For 8 films with (11-20) faces, we calculated the ionisation energy, electron affinity and minimum direct gap. The calculations used r2SCAN and were carried out in VASP 6.6.1. The crystal structures were relaxed beforehand with PBEsol.

| crystal | crystal structure | film | ionisation energy (eV) | electron affinity (eV) | minimum direct gap (eV) |
|---|---|---|---|---|---|
| Zn3Cd2SeS4(11-20) | R3m | 4.0 Å | 6.2 | 3.44 | 2.76 |
| Al3In2P5(11-20) | R3m | 4.0 Å | 6.0 | 3.64 | 2.52 |
| TaAgO3(11-20) | R-3c | 5.5 Å | 5.7 | 3.12 | 2.86 |
| LaAlH6(11-20) | R-3m | 6.4 Å | 5.6 | 2.70 | 3.24 |
| GeTe(11-20) | R3m | 6.2 Å | 4.9 | 4.30 | 0.78 |
| CoAgO2(11-20) | R-3m | 5.7 Å | 4.8 | 4.28 | 0.66 |
| Si3Ge(11-20) | R3m | 9.7 Å, H-capped | 4.8 | 3.51 | 1.26 |
| CaAlAs(11-20) | P3m1 | 9.9 Å | 3.7 | 3.30 | 0.71 |

At the top of the electron affinity scale sits GeTe(11-20), with 4.30 eV. At the bottom sits LaAlH6(11-20), with 2.70 eV. The minimum direct gap and the electron affinity mostly pull in opposite directions. A larger minimum direct gap usually comes with a smaller electron affinity. Al3In2P5(11-20) and CaAlAs(11-20) break the pattern. The minimum direct gap of Al3In2P5(11-20), 2.52 eV, is larger than the 0.71 eV of CaAlAs(11-20). Even so, its electron affinity is larger: 3.64 eV against 3.30 eV.